In this example we computed the elastic constant C33 and elastic constant C12 of 10 crystals of space group P3m1. Every calculation used WC and was run in SIESTA.

```
crystal     C33 (GPa)  C12 (GPa)
Al2SbAs         125.5         41
In2AsP          117.4         46
MgHgTe2          59.1         33
B2SbAs          299.8         47
AlGaBi2          86.7         31
Ga2SbAs         125.7         40
Mg2HgTe2Se       59.7         34
ZnPbTeSe         61.5         27
Zn3CdS4         149.5         66
Zn2TeSe         113.0         50
```

The elastic constant C12 was highest for Zn3CdS4 at 66 GPa and lowest for ZnPbTeSe at 27 GPa. As a rule, a higher elastic constant C12 went along with a higher elastic constant C33 in this table. The rule was a tendency, and it had exceptions. The trend breaks for Zn2TeSe and Ga2SbAs. Although the elastic constant C12 of Zn2TeSe is higher (50 GPa, compared with 40 GPa for Ga2SbAs), the elastic constant C33 of Zn2TeSe is lower (113.0 GPa, compared with 125.7 GPa).